We consider here 10 crystals that contain selenium, whose shear modulus, elastic constant C44 and elastic constant C13 were computed with PET-OMat-S+D3(BJ) in UPET 0.3.1 and are listed in the table that follows. The mean atomic mass requires no calculation, being determined by the composition.

| crystal | shear modulus (GPa) | C44 (GPa) | mean atomic mass (u) | C13 (GPa) |
|---|---|---|---|---|
| Li2ZrSeO6 (R3) | 89 | 101 | 28 | 98.6 |
| CaMg2Se3 (P-3m1) | 43 | 48 | 54 | 33.7 |
| Mo4Te3Se5 (P3m1) | 35 | 21 | 97 | 14.5 |
| W2Mo2Te3Se5 (P3m1) | 34 | 19 | 111 | 17.3 |
| Bi2Se3 (R-3m) | 19 | 21 | 131 | 25.6 |
| Zn3CdTe2SeS (P3m1) | 17 | 14 | 84 | 34.8 |
| Ga3InTeSe3 (P3m1) | 15 | 9 | 86 | 12.9 |
| In8TeSe6S (R3m) | 15 | 10 | 97 | 12.4 |
| InSe (P6_3/mmc) | 14 | 9 | 97 | 13.1 |
| Hg5TeSe4 (I-4m2) | 13 | 20 | 145 | 41.2 |

The extremes of shear modulus are found in Li2ZrSeO6 (89 GPa) and Hg5TeSe4 (13 GPa). A higher shear modulus tends to accompany a higher elastic constant C44 in this table. Compare Ga3InTeSe3 with Hg5TeSe4: the shear modulus is higher for Ga3InTeSe3 (15 GPa, against 13 GPa), whereas the elastic constant C44 is lower (9 GPa, against 20 GPa). A mean shear modulus of 15 GPa is found for the 3 crystals that contain indium, and one of 36 GPa for the remaining crystals.